Crystals that contain copper compared by volume per atom and density

We calculated the volume per atom and density of 14 crystals that contain copper with PET-OMat-S, running the calculations in UPET. The table gathers the results. The mean atomic mass was not calculated in the usual sense. You can get it from the formula alone.

```
crystal      structure  volume per atom (Å³)  mean atomic mass (u)  density (g/cm³)
Cu2Pt             Immm                13.220                   107             13.5
In3Cu       Cu3Au type                22.442                   102              7.5
Ni4CuSn2Sb      I4/mmm                16.837                    82              8.1
LaNi2Cu3          Cmmm                15.041                    74              8.2
Cu5Sn              R32                13.577                    73              8.9
Cu7Rh            Fm-3m                12.207                    68              9.3
NiCu5           P4/mmm                11.576                    63              9.0
NiCu2             Cmcm                11.398                    62              9.0
Ta2CuO6           Cmmm                11.844                    58              8.1
Ta2CuO6       P4_2/mnm                11.797                    58              8.2
Cu2ZnSnS4         Ama2                20.534                    55              4.4
Ca2MgCuPd         Imm2                23.014                    55              4.0
ZnCu2GeS4       Pmn2_1                19.037                    49              4.3
CuS          rock salt                14.423                    48              5.5
```

A crystal with a larger volume per atom will, more often than not, have a lower density. The trend breaks for Cu2Pt and Ta2CuO6 (P4_2/mnm): Cu2Pt has a larger volume per atom (13.220 Å³, against 11.797 Å³ for Ta2CuO6 (P4_2/mnm)), but the density of Cu2Pt is higher, at 13.5 g/cm³ against 8.2 g/cm³. Even with the larger volume per atom, Cu2Pt ends up denser than Ta2CuO6 (P4_2/mnm). Its heavier atoms explain this fully, since the mean atomic mass is 107 u for Cu2Pt and 58 u for Ta2CuO6 (P4_2/mnm). The largest volume per atom belongs to Ca2MgCuPd (23.014 Å³), the smallest to NiCu2 (11.398 Å³).